Crystals of space group C2/m and their band gaps

This table presents the band gaps of 16 crystals of space group C2/m. The values were computed with LDA using Elk. The atomic positions and cell shapes had been optimized beforehand with PBE+D3(BJ). Mean atomic masses are fixed by the chemical formula and therefore require no calculation.

```
crystal,band gap (eV),mean atomic mass (u)
TaTe2,0.0,145.4
Te,0.0,127.6
InTe,0.0,121.2
Pt3Se4S2,0.0,107.2
LiAsI4,1.3,98.2
Se,0.0,79.0
SnSeS,0.6,76.6
CdHgCl4,2.1,75.8
InS,0.6,73.4
ZrSeS,0.3,67.4
LiAsBr4,1.8,66.9
GeSeS,0.0,61.2
ZnCdCl4,3.3,53.3
MgCdCl4,3.6,46.4
VCl2,0.9,40.6
AlCl3,4.9,33.3
```

As a rule, those crystals whose band gap is larger have a mean atomic mass that is lower. Not every pair follows the trend. LiAsI4, whose band gap is larger than that of GeSeS (1.3 eV versus 0.0 eV), has a mean atomic mass of 98.2 u, which is higher than the 61.2 u found for GeSeS. A mean band gap of 3.0 eV is found for the 5 entries that contain chlorine, against 0.4 eV for the rest of the table.